The table below lists the mean nearest-neighbour distance and bulk modulus of 14 crystals of space group Pm-3m, calculated with PBE in VASP 6.6.1.

<table>
<tr><th>crystal</th><th>mean nearest-neighbour distance (Å)</th><th>bulk modulus (GPa)</th></tr>
<tr><td>Pb4Te3S</td><td>3.22</td><td>40.7</td></tr>
<tr><td>ZnCd3N</td><td>2.51</td><td>60.2</td></tr>
<tr><td>MgCd3O4</td><td>2.35</td><td>129.1</td></tr>
<tr><td>Si4GeSn3</td><td>2.78</td><td>69.9</td></tr>
<tr><td>Zr4Se3S</td><td>2.71</td><td>114.6</td></tr>
<tr><td>AlIn3N4</td><td>2.29</td><td>175.5</td></tr>
<tr><td>LiNi3H4</td><td>1.85</td><td>153.4</td></tr>
<tr><td>La4Bi3Sb</td><td>3.31</td><td>45.6</td></tr>
<tr><td>La4As3N</td><td>3.01</td><td>70.9</td></tr>
<tr><td>Y4PS3</td><td>2.78</td><td>92.9</td></tr>
<tr><td>Sc3AlN4</td><td>2.22</td><td>203.5</td></tr>
<tr><td>La4Se3S</td><td>3.03</td><td>71.9</td></tr>
<tr><td>Zn3CdO4</td><td>2.24</td><td>151.8</td></tr>
<tr><td>Sr3SnO</td><td>2.80</td><td>44.2</td></tr>
</table>

Of all entries, La4Bi3Sb shows the largest mean nearest-neighbour distance, 3.31 Å, and LiNi3H4 the smallest, 1.85 Å. The mean nearest-neighbour distance tends to be smaller where the bulk modulus is higher, although the trend is not strict. An exception is La4Se3S: its bulk modulus (71.9 GPa) is higher than that of ZnCd3N (60.2 GPa), yet its mean nearest-neighbour distance (3.03 Å) is larger than that of ZnCd3N (2.51 Å).